**Calculated minimum direct gap, effective electron mass and effective hole mass for crystals that contain arsenic**

The values in this table were calculated, not taken from elsewhere: minimum direct gap, effective electron mass and effective hole mass for 10 crystals that contain arsenic, from rVV10 runs in the unnamed code.

| crystal | minimum direct gap (eV) | electron mass (mₑ) | hole mass (mₑ) |
|---|---|---|---|
| Ga2B2AsN3 (Pmm2) | 1.1 | 0.4 | 1.5 |
| GaAsP2S6 (R3) | 1.3 | 1.3 | 0.9 |
| ScPbAsI2 (P-6m2) | 0.8 | 1.0 | 0.7 |
| GaAsP2Se6 (R3) | 0.8 | 0.2 | 0.6 |
| AlB5As6 (P-62m) | 0.6 | 0.3 | 0.5 |
| GeAs2Te2S2 (R3m) | 0.4 | 0.1 | 0.5 |
| B6AsN5 (R32) | 1.6 | 0.7 | 0.4 |
| AsTeI (P3m1) | 1.0 | 0.9 | 0.4 |
| AsSe2 (C2) | 0.8 | 0.3 | 0.4 |
| PbAs2Te2S2 (R-3m) | 0.4 | 0.1 | 0.2 |

- The 3 crystals that contain tellurium had a mean minimum direct gap of 0.6 eV, against 1.0 eV for the rest.
- Crystals with a larger minimum direct gap mostly had a larger effective electron mass as well.
- This did not hold for Ga2B2AsN3 compared with ScPbAsI2. With a larger minimum direct gap of 1.1 eV against 0.8 eV, Ga2B2AsN3 still had a smaller effective electron mass, 0.4 mₑ against 1.0 mₑ.